# Table of calculated formation energy, Debye temperature and mean nearest-neighbour distance: crystals of space group P-3m1

This table gives calculated values, not measured ones: the formation energy, Debye temperature and mean nearest-neighbour distance of 11 crystals of space group P-3m1, obtained with PET-OMat-S in UPET. The mean atomic mass in the table follows from the formula and is not a calculated result.

```
crystal	formation energy (eV/atom)	elastic Debye temperature (K)	mean nearest-neighbour distance (Å)	mean atomic mass (u)
Co6Ag	0.15	397.44	2.461	65.9
Ta2NbCo9	-0.21	464.19	2.572	82.1
Ta2CrC3	-0.35	569.50	2.166	75.0
CuPd3Sn4	-0.39	185.63	2.721	107.2
Nb2AlAsS4	-0.72	358.98	2.458	52.0
Zr8Al4CN3	-1.02	497.85	2.458	55.7
TiNb2CN2	-1.08	661.84	2.174	45.6
ZrTaN2	-1.18	515.66	2.253	75.0
Zr2MoN3	-1.27	498.14	2.238	53.4
Zr7WN8	-1.29	539.89	2.293	58.4
ZrTi5N6	-1.76	785.14	2.146	34.6
```

The table shows a tendency for the Debye temperature to decrease as the mean nearest-neighbour distance increases. Ta2NbCo9 departs from this tendency: its mean nearest-neighbour distance is larger than that of Nb2AlAsS4 (2.572 Å against 2.458 Å), yet its Debye temperature is higher (464.19 K against 358.98 K).